For 8 crystals that contain aluminium, the volume per atom, minimum direct gap and formation energy were computed with r2SCAN+D3(BJ) using VASP, and the results are collected in the following table.

| crystal | structure | volume per atom (Å³) | minimum direct gap (eV) | formation energy (eV/atom) |
|---|---|---|---|---|
| Al2SbAs | P-4m2 | 25.715 | 1.05 | −0.369 |
| AlSnTe3 | P-31m | 32.224 | 1.07 | −0.273 |
| Al4GaAs3N2 | I-4m2 | 16.953 | 1.48 | −0.561 |
| Al4Te2SeS | P3m1 | 27.068 | 1.75 | −0.614 |
| AlB7N8 | P-6m2 | 9.828 | 3.32 | −1.005 |
| AlAgO2 | R-3m | 10.870 | 3.34 | −2.258 |
| ScAlCl6 | R3 | 23.760 | 4.33 | −2.143 |
| Al2O3 | R3m | 8.931 | 5.17 | −3.304 |

The lowest formation energy was calculated for Al2O3, −3.304 eV/atom, whereas AlSnTe3 reaches the highest formation energy in the set, −0.273 eV/atom. The formation energies roughly run against the minimum direct gaps, with the lower formation energies found mostly among the crystals of larger minimum direct gap. Compare AlSnTe3 and Al2SbAs: the minimum direct gap is larger for AlSnTe3 (1.07 eV against 1.05 eV), whereas the formation energy of AlSnTe3 is higher (−0.273 eV/atom against −0.369 eV/atom). This does not follow the tendency.